For 13 point defects in crystals that contain antimony, the table gives the distance to the site's neighbours, change in volume per atom and maximum gap near the Fermi level. The calculations used r2SCAN+rVV10 as implemented in VASP.

```
crystal,crystal structure,defect,mean distance to neighbours (Å),change in volume (%),max. gap near the Fermi level (eV)
GeSb2Te4,R3m,"Sn-doped, cell of 28 atoms",3.0905,-1.03,0.260
SnSb2Te4,R-3m,25% Ga,3.0441,-2.53,0.267
GeBi3SbTe7,P3m1,4.76% As,2.8216,-2.81,0.315
GeSb2Te3S,R3m,"Au-doped, cell of 28 atoms",2.6259,-0.11,0.375
GeBiSbSe4,R3m,"Pb-doped, cell of 28 atoms",2.9904,-0.77,0.377
GeBiSbS4,R3m,"Pb-doped, cell of 28 atoms",2.9048,-0.03,0.507
PbSb2Te4,R-3m,"Br-doped, cell of 28 atoms",3.0619,0.20,0.514
Sb2Te2S,R3m,"12.5% Bi, +1.2% biaxial strain in the (0001) plane",3.1622,1.24,0.551
ScGe2SbTe5,P3m1,20% Cl,2.9651,-0.51,0.575
GeSb2Te2Se2,R3m,"S-doped, cell of 28 atoms",2.9710,-0.60,0.606
ScGe2SbSe5,P3m1,5% Cl,2.6619,0.61,0.748
Li3Sb,P6_3/mmc,"Pb-doped, cell of 24 atoms",3.1307,3.60,0.989
SbSeI,Pnma,"Br-doped, cell of 24 atoms",2.9823,1.33,1.315
```

Sb2Te2S with 12.5% Bi has the largest distance to the site's neighbours, at 3.1622 Å, and Au-doped GeSb2Te3S the smallest, at 2.6259 Å. We find no clear link between the change in volume per atom and the distance to the site's neighbours here.